**Crystals of space group P3m1 that contain sulfur: calculated maximum zone-centre phonon frequency without LO shift, longitudinal speed of sound, elastic constant C33 and density**

Calculations with Stillinger-Weber in LAMMPS provided the maximum zone-centre phonon frequency without LO shift, longitudinal speed of sound, elastic constant C33 and density of 13 crystals of space group P3m1 that contain sulfur, which are listed in the table below.

\begin{tabular}{lrrrr}
\hline
crystal & max. phonon at Γ, no LO shift (cm⁻¹) & longitudinal speed of sound (km/s) & C33 (GPa) & density (g/cm³) \\
\hline
Cd6SeS5 & 378.7 & 4.74 & 119.11 & 5.00 \\
Zn3Cd3Te5S & 343.8 & 3.74 & 82.14 & 5.64 \\
Cd6Te3Se2S & 340.8 & 3.77 & 88.82 & 5.72 \\
Hg6Te2Se3S & 326.1 & 2.96 & 78.87 & 8.16 \\
Cd8TeSe3S4 & 367.6 & 4.31 & 106.91 & 5.37 \\
Zn5HgSe2S4 & 455.8 & 4.81 & 133.12 & 5.20 \\
Zn3Te2S & 409.2 & 4.89 & 112.05 & 5.25 \\
Zn7HgTe2S6 & 446.2 & 5.40 & 128.94 & 5.04 \\
Zn2Hg2TeSe2S & 403.0 & 3.82 & 103.48 & 6.84 \\
Cd5Hg3SeS7 & 377.7 & 4.20 & 113.31 & 6.02 \\
Cd4Te2SeS & 343.4 & 3.80 & 90.28 & 5.66 \\
Zn5HgTe5S & 392.3 & 3.78 & 93.11 & 6.02 \\
Zn4Hg4Te5S3 & 433.4 & 3.57 & 96.47 & 6.88 \\
\hline
\end{tabular}

Crystals with a higher elastic constant C33 tend to have a higher longitudinal speed of sound as well. The trend does not hold for Cd6SeS5 and Zn3Te2S. Although the elastic constant C33 of Cd6SeS5 is higher, at 119.11 GPa compared with 112.05 GPa, its longitudinal speed of sound is lower: 4.74 km/s against 4.89 km/s. The trend also fails for Zn4Hg4Te5S3 relative to Cd6Te3Se2S. Although the elastic constant C33 of Zn4Hg4Te5S3, at 96.47 GPa, is higher than the 88.82 GPa of Cd6Te3Se2S, the longitudinal speed of sound of Zn4Hg4Te5S3 is lower, with 3.57 km/s compared with 3.77 km/s. The highest elastic constant C33 in the table belongs to Zn5HgSe2S4 (133.12 GPa), the lowest to Hg6Te2Se3S (78.87 GPa). The 10 crystals that contain tellurium have a mean elastic constant C33 of 98.11 GPa, while the others average 121.85 GPa. Calculations such as these cannot establish that every crystal here can be made, and some of the crystals exist only on paper.